### Calculated ionisation energy and minimum direct gap of films that contain tellurium

Calculated values of ionisation energy and minimum direct gap for 8 films that contain tellurium are collected in the table. The calculations used optB88-vdW in CP2K. The crystal structures were relaxed beforehand with another method, PBEsol.

| crystal | crystal structure | film | ionisation energy (eV) | minimum direct gap (eV) |
|---|---|---|---|---|
| Ge2Sb2Te5(010) | Cm | 12.0 Å | 4.5 | 0.37 |
| TaAlTeO3(001) | – | 10 Å, Te at the surface | 4.6 | 0.38 |
| TlBiTeSe(11-20) | R3m | 8.7 Å | 4.7 | 1.08 |
| ZnCd2Te3(010) | Imm2 | 13.5 Å | 5.2 | 1.41 |
| Zn5TeSe2S2(100) | Imm2 | 6.0 Å | 5.4 | 1.41 |
| AgInTe2(11-20) | R-3m | 4.2 Å | 5.5 | 1.84 |
| HfTeO(11-20) | P3m1 | 3.5 Å | 6.0 | 2.12 |
| K4TeC4S3N4(010) | – | 13 Å, Te at the surface | 5.6 | 3.58 |

HfTeO(11-20) shows the highest ionisation energy here (6.0 eV), Ge2Sb2Te5(010) the lowest (4.5 eV). As a rule, a larger minimum direct gap goes with a higher ionisation energy in this table. K4TeC4S3N4(010) runs against this: its minimum direct gap is larger than that of HfTeO(11-20) (3.58 eV against 2.12 eV), yet its ionisation energy, 5.6 eV, is lower than the 6.0 eV of HfTeO(11-20).